Each row of the table corresponds to one of 8 crystals that contain tin and gives its Debye temperature and volume per atom. The values were calculated with MACE-MPA-0 using MACE.

\begin{tabular}{lrrr}
\hline
crystal & structure & elastic Debye temperature (K) & volume per atom (Å³) \\
\hline
CaMgSnPBr3 & Pmmm & 231.1 & 28.4 \\
Si3Ge3SnC & Amm2 & 298.1 & 20.1 \\
SiGe3Sn4N8 & P1 & 260.1 & 16.5 \\
Ba3Sn2O7 & I4/mmm & 400.0 & 16.0 \\
HfSnO3 & R3m & 359.1 & 14.9 \\
Ni3Sn & Cu3Au type & 414.6 & 12.9 \\
Mg2SiSnN4 & Aem2 & 576.6 & 12.6 \\
Ge5SnN8 & I-4 & 535.8 & 12.4 \\
\hline
\end{tabular}

The volume per atom is largest for CaMgSnPBr3, with 28.4 Å³, and smallest for Ge5SnN8, with 12.4 Å³. Across the table, crystals with a higher Debye temperature tend to have a smaller volume per atom, although the trend is not strict. Set against SiGe3Sn4N8, Si3Ge3SnC breaks the pattern: with 298.1 K its Debye temperature is higher than the 260.1 K of SiGe3Sn4N8, but with 20.1 Å³ its volume per atom is larger than the 16.5 Å³ of SiGe3Sn4N8. The 3 crystals that contain nitrogen have a mean volume per atom of 13.8 Å³, compared with 18.5 Å³ for the rest.